# Table of electron affinity, surface energy and ionisation energy for films with (001) faces

Below are electron affinity, surface energy and ionisation energy for 7 films with (001) faces. They come from calculations with LDA, carried out in GPAW.

```
crystal	crystal structure	film	electron affinity (eV)	surface energy (J/m²)	ionisation energy (eV)
RbF(001)	rock salt	13.7 Å	0.9	0.2	6.1
YN(001)	rock salt	12.1 Å	3.4	1.2	3.5
PbS(001)	rock salt	14.6 Å	3.9	0.3	4.4
TiO2(001)	I4_1/amd	11.8 Å	5.1	1.4	6.5
LiBr(001)	rock salt	16.2 Å	1.8	0.2	6.7
SiO2(001)	P4_12_12	10.3 Å	4.4	2.2	8.2
Al2O3(001)	C2/m	16.3 Å	3.9	1.9	6.9
```

- On the whole, the surface energy rises with the electron affinity: where the electron affinity is larger, the surface energy is mostly higher too.
- Compare PbS(001) and YN(001): electron affinity 3.9 eV and 3.4 eV, surface energy 0.3 J/m² and 1.2 J/m². Here the crystal with the larger electron affinity has the lower surface energy, against the trend.
- Averaged over the 3 crystals that contain oxygen, the surface energy is 1.8 J/m². For the rest it is 0.5 J/m².